### Formation energy, mean nearest-neighbour distance, density of states near the Fermi level and Fermi velocity for a set of crystals of space group P4/mmm

This table gives the formation energy, mean nearest-neighbour distance, density of states near the Fermi level and Fermi velocity of 9 crystals of space group P4/mmm. The figures were calculated, using revPBE within SIESTA 5.4.2.

```json
[
  {"crystal": "HfTaC2", "formation energy (eV/atom)": -0.8502, "mean nearest-neighbour distance (Å)": 2.28, "DOS within 0.2 eV of the Fermi level (states/eV per atom)": 0.270, "mean Fermi velocity (×10⁵ m/s)": 8.030},
  {"crystal": "TiNbC2", "formation energy (eV/atom)": -0.8041, "mean nearest-neighbour distance (Å)": 2.21, "DOS within 0.2 eV of the Fermi level (states/eV per atom)": 0.329, "mean Fermi velocity (×10⁵ m/s)": 6.146},
  {"crystal": "TaNbC2", "formation energy (eV/atom)": -0.6505, "mean nearest-neighbour distance (Å)": 2.25, "DOS within 0.2 eV of the Fermi level (states/eV per atom)": 0.340, "mean Fermi velocity (×10⁵ m/s)": 8.453},
  {"crystal": "TiNbRu2", "formation energy (eV/atom)": -0.4929, "mean nearest-neighbour distance (Å)": 2.70, "DOS within 0.2 eV of the Fermi level (states/eV per atom)": 0.824, "mean Fermi velocity (×10⁵ m/s)": 3.299},
  {"crystal": "TaNbRu2", "formation energy (eV/atom)": -0.2898, "mean nearest-neighbour distance (Å)": 2.74, "DOS within 0.2 eV of the Fermi level (states/eV per atom)": 0.893, "mean Fermi velocity (×10⁵ m/s)": 3.904},
  {"crystal": "TaCrC2", "formation energy (eV/atom)": -0.2678, "mean nearest-neighbour distance (Å)": 2.18, "DOS within 0.2 eV of the Fermi level (states/eV per atom)": 0.407, "mean Fermi velocity (×10⁵ m/s)": 3.783},
  {"crystal": "FeNi", "formation energy (eV/atom)": -0.0841, "mean nearest-neighbour distance (Å)": 2.55, "DOS within 0.2 eV of the Fermi level (states/eV per atom)": 0.663, "mean Fermi velocity (×10⁵ m/s)": 4.516},
  {"crystal": "LiAl", "formation energy (eV/atom)": -0.0839, "mean nearest-neighbour distance (Å)": 2.76, "DOS within 0.2 eV of the Fermi level (states/eV per atom)": 0.279, "mean Fermi velocity (×10⁵ m/s)": 10.760},
  {"crystal": "Ta2Cu", "formation energy (eV/atom)": 0.7368, "mean nearest-neighbour distance (Å)": 2.61, "DOS within 0.2 eV of the Fermi level (states/eV per atom)": 0.640, "mean Fermi velocity (×10⁵ m/s)": 4.386}
]
```

Of the crystals listed, TaNbRu2 has the highest density of states near the Fermi level (0.893 states/eV per atom) and HfTaC2 the lowest (0.270 states/eV per atom). There is a tendency, rather than a strict rule, for a higher Fermi velocity to accompany a lower density of states near the Fermi level. The trend does not hold for FeNi and TaCrC2. Although the Fermi velocity of FeNi is higher (4.516 ×10⁵ m/s against 3.783 ×10⁵ m/s), its density of states near the Fermi level of 0.663 states/eV per atom is higher than the 0.407 states/eV per atom of TaCrC2. The 4 crystals that contain carbon have a mean density of states near the Fermi level of 0.337 states/eV per atom, the others a mean of 0.660 states/eV per atom.